## Defect formation energy, maximum shift of a host atom, density of states near the Fermi level and outward shift of the neighbours of point defects in crystals that contain tantalum

We calculated defect formation energy, maximum shift of a host atom, density of states near the Fermi level and outward shift of the neighbours for 7 point defects in crystals that contain tantalum. All values come from LDA calculations carried out in VASP 6.6.1.

| crystal | crystal structure | defect | defect formation energy (eV) | max. shift of a host atom (Å) | DOS within 0.4 eV of the Fermi level (states/eV per atom) | mean outward shift of neighbours (Å) |
|---|---|---|---|---|---|---|
| TaWMoP3 | P3m1 | Mo-on-W antisite, cell of 24 atoms | -0.470 | 0.006 | 0.4 | -0.003 |
| Ta3Nb2C5 | C2/m | Ta-on-Nb antisite, cell of 30 atoms | -0.045 | 0.013 | 0.3 | -0.012 |
| ZrHfTa2Si4 | Pmm2 | Ta-on-Zr antisite, cell of 32 atoms | 0.346 | 0.061 | 0.5 | -0.035 |
| HfTaCN | R3m | C-on-N antisite, cell of 28 atoms | 1.818 | 0.041 | 0.3 | -0.027 |
| Ta2NbAl9 | C2/m | Ta vacancy, cell of 23 atoms | 2.056 | 0.133 | 0.2 | -0.022 |
| TaNb2N3 | P-6m2 | Ta vacancy, cell of 23 atoms | 4.218 | 0.111 | 0.3 | 0.086 |
| TaNbC2 | R-3m | Nb vacancy, cell of 27 atoms | 4.640 | 0.098 | 0.3 | 0.033 |

As a rule, though not without exceptions, the defect formation energy is higher for crystals whose maximum shift of a host atom is larger. The tendency does not hold for the Ta vacancy in Ta2NbAl9 and the Nb vacancy in TaNbC2. Although the maximum shift of a host atom of the Ta vacancy in Ta2NbAl9 is larger (0.133 Å compared with 0.098 Å), its defect formation energy of 2.056 eV is lower than the 4.640 eV of the Nb vacancy in TaNbC2. Of all the entries, the Ta vacancy in Ta2NbAl9 reaches the largest maximum shift of a host atom and the Mo-on-W antisite in TaWMoP3 the smallest, with 0.133 Å and 0.006 Å respectively. All defects considered here are neutral. Their energies refer to atoms exchanged with the pure elements.